Tin vacancies: density of states near the Fermi level and defect formation energy

The table lists the density of states near the Fermi level and defect formation energy of 8 tin vacancies, which we calculate with PBEsol in VASP.

```
crystal    crystal structure                                       defect  DOS within 0.4 eV of the Fermi level (states/eV per atom)  defect formation energy (eV)
TaSn2SeS5                  –          Sn vacancy, sheet, cell of 35 atoms                                                        0.1                         3.154
CuPtSn2                P-6m2  Sn vacancy (next to 6 Pt), cell of 31 atoms                                                        0.4                         2.896
Ti2ZnSn                 Pmmm                 Sn vacancy, cell of 31 atoms                                                        0.9                         2.263
Si2Sn                   P3m1   Sn vacancy (site 2 of 4), cell of 35 atoms                                                        0.2                         2.114
Ge3Sn                    R3m                 Sn vacancy, cell of 27 atoms                                                        0.3                         1.966
Si3Ge2Sn                P3m1                 Sn vacancy, cell of 23 atoms                                                        0.3                         1.629
CdSnTe2                 R-3m                 Sn vacancy, cell of 27 atoms                                                        0.3                         0.722
InSnPBr                  R3m                 Sn vacancy, cell of 27 atoms                                                        0.4                         0.592
```

The table places the Sn vacancy in Ti2ZnSn at the top in density of states near the Fermi level, with 0.9 states/eV per atom, and the Sn vacancy in TaSn2SeS5 at the bottom, with 0.1 states/eV per atom. In this table, the defect formation energy and the density of states near the Fermi level show no clear relation.

The energies given are for neutral defects and for exchange of atoms with the pure elements.